For 8 crystals with the rock-salt structure that contain phosphorus, the table gives the maximum zone-centre phonon frequency without LO shift, lattice parameter a, Debye temperature and density of states near the Fermi level as we calculate them with PBEsol, using VASP.

```
crystal  max. phonon at Γ, no LO shift (cm⁻¹)  a (Å)  elastic Debye temperature (K)  DOS within 0.2 eV of the Fermi level (states/eV per atom)
YP                                     256.78  5.603                         435.29                                                      0.115
LaP                                    166.46  5.977                         327.34                                                      0.129
ScP                                    323.13  5.254                         552.05                                                      0.132
SnP                                    135.71  5.516                         335.28                                                      0.316
AlP                                    246.61  5.036                         526.97                                                      0.328
ZrP                                    332.21  5.236                         475.85                                                      0.438
GaP                                    160.40  5.092                         332.10                                                      0.531
TaP                                    281.93  5.015                         364.58                                                      0.677
```

In most cases, a higher maximum zone-centre phonon frequency without LO shift goes with a higher Debye temperature. The tendency does not hold for LaP and SnP. Although LaP has the higher maximum zone-centre phonon frequency without LO shift of the two, 166.46 cm⁻¹ against 135.71 cm⁻¹, its Debye temperature of 327.34 K is lower than the 335.28 K of SnP. A second exception involves TaP and AlP: TaP has the higher maximum zone-centre phonon frequency without LO shift (281.93 cm⁻¹ against 246.61 cm⁻¹), yet its Debye temperature is lower than that of AlP (364.58 K against 526.97 K). Going down the group in the series ScP 552.05 K, YP 435.29 K, LaP 327.34 K, the Debye temperature decreases at every step.